Calculations with PBEsol in VASP 6.6.1 gave the distance to the site's neighbours and maximum atomic spin moment shown here for 9 tellurium-doped crystals.

| crystal | crystal structure | defect | mean distance to neighbours (Å) | max. spin moment of an atom (μB) |
|---|---|---|---|---|
| CrCuS2 | R3m | Te-doped, cell of 28 atoms | 2.5227 | 2.84 |
| Al2O3 | R-3c | Te-doped, cell of 40 atoms | 2.2827 | 0.44 |
| Cs2YAgCl6 | Fm-3m | Te-doped, cell of 30 atoms | 2.8348 | 0.41 |
| Li7VAs4 | C2/c | Te-doped, cell of 24 atoms | 2.7304 | 0.99 |
| ZrHfN2Cl2 | – | Te-doped, sheet, cell of 24 atoms | 3.2418 | 0.39 |
| KCrAs2S7 | C2 | Te-doped, cell of 33 atoms | 2.6441 | 2.68 |
| LiAgCl2 | R3m | Te-doped, cell of 28 atoms | 2.7388 | 0.34 |
| SrLi4Se2I2 | P4/mmm | Te-doped, cell of 36 atoms | 3.2775 | 0.30 |
| NaI | rock salt | Te-doped, cell of 32 atoms | 3.1971 | 0.37 |

The distance to the site's neighbours is largest for Te-doped SrLi4Se2I2 (3.2775 Å) and smallest for Te-doped Al2O3 (2.2827 Å). Where the maximum atomic spin moment is larger, the distance to the site's neighbours is mostly smaller. An exception is Te-doped ZrHfN2Cl2: its maximum atomic spin moment is larger than that of Te-doped LiAgCl2 (0.39 μB against 0.34 μB), but its distance to the site's neighbours is larger (3.2418 Å against 2.7388 Å).